# Table of density, density of states near the Fermi level and mean nearest-neighbour distance for crystals that contain carbon

The table holds calculated density, density of states near the Fermi level and mean nearest-neighbour distance. It covers 10 crystals that contain carbon. The method is TPSS, and the program is VASP 6.6.1.

```
crystal    structure  density (g/cm³)  DOS within 0.2 eV of the Fermi level (states/eV per atom)  mean nearest-neighbour distance (Å)
HfTaC2          R-3m           13.504                                                      0.226                                2.266
Ti3AlC         Pm-3m            4.192                                                      0.579                                2.256
TaNb3C4        Pm-3m            9.255                                                      0.353                                2.250
TaNbC2        P4/mmm           10.921                                                      0.340                                2.245
TaC        rock salt           14.322                                                      0.315                                2.236
Nb2C       CdI2 type            7.690                                                      0.420                                2.210
Nb2W3C2N3         Pm           12.532                                                      0.189                                2.198
Ta2C       CdI2 type           14.953                                                      0.242                                2.193
V2C        CdI2 type            5.860                                                      0.476                                2.023
PbC3           P-4m2            8.335                                                      0.341                                1.861
```

The density ranges from 4.192 g/cm³ for Ti3AlC to 14.953 g/cm³ for Ta2C. Where the density of states near the Fermi level is higher, the density is usually lower. Compare TaC with Nb2W3C2N3. The density of states near the Fermi level of TaC, 0.315 states/eV per atom, is higher than the 0.189 states/eV per atom of Nb2W3C2N3. The density of TaC, 14.322 g/cm³, is higher than the 12.532 g/cm³ of Nb2W3C2N3. This goes against the tendency. The mean density is 12.591 g/cm³ for the 5 crystals that contain tantalum. For the remaining crystals it is 7.722 g/cm³. In V2C 5.860 g/cm³, Nb2C 7.690 g/cm³, Ta2C 14.953 g/cm³, one element goes down its group of the periodic table. The density increases steadily along the series.